# Oxygen vacancies, with calculated outward shift of the neighbours and gap between filled and empty levels

The data cover 13 oxygen vacancies. Their outward shift of the neighbours and gap between filled and empty levels were computed in VASP 6.6.1 at the PBEsol level.

| crystal | crystal structure | defect | mean outward shift of neighbours (Å) | gap between filled and empty levels (eV) |
|---|---|---|---|---|
| HfO2 | I4_1/amd | O vacancy, cell of 29 atoms | −0.010 | 1.27 |
| MgO | P4_2/mnm | O vacancy, cell of 31 atoms | 0.010 | 2.03 |
| ZnAlGaO4 | R3m | O vacancy (next to 1 Ga and 3 Zn), cell of 27 atoms | −0.112 | 1.48 |
| HfSi2SnO8 | I-4m2 | O vacancy (3-fold site), cell of 35 atoms | −0.189 | 1.96 |
| HfGe2SnO8 | Cmm2 | O vacancy (site 4 of 4), cell of 23 atoms | −0.042 | 1.33 |
| NbGaO4 | Pmc2_1 | O vacancy (site 2 of 4), cell of 23 atoms | −0.101 | 0.78 |
| Ta2NbSbO10 | Cm | O vacancy (site 5 of 8), cell of 27 atoms | −0.002 | 2.28 |
| TaNbO5 | Amm2 | O vacancy (next to 2 Ta), +1% biaxial strain in the (001) plane, cell of 27 atoms | 0.119 | 0.00 |
| Ta8Ag2O21 | C2/m | O vacancy (site 1 of 8), cell of 30 atoms | −0.266 | 1.02 |
| HfSiGe2O8 | Cmmm | O vacancy (next to 1 Ge, 1 Hf and 1 Si), cell of 23 atoms | −0.089 | 2.58 |
| Cu5Ag3O4 | Cm | O vacancy (next to 4 Cu), cell of 23 atoms | −0.304 | 0.49 |
| MgZnO2 | R-3m | O vacancy, cell of 27 atoms | −0.072 | 2.46 |
| Hf4Si2GeSnO16 | P-4m2 | O vacancy (site 2 of 4), cell of 23 atoms | −0.440 | 2.18 |

The O vacancy in HfSiGe2O8 has the largest gap between filled and empty levels, with 2.58 eV. The O vacancy in TaNbO5 has the smallest, with 0.00 eV. Knowing the gap between filled and empty levels of a crystal here gives no clear hint about its outward shift of the neighbours.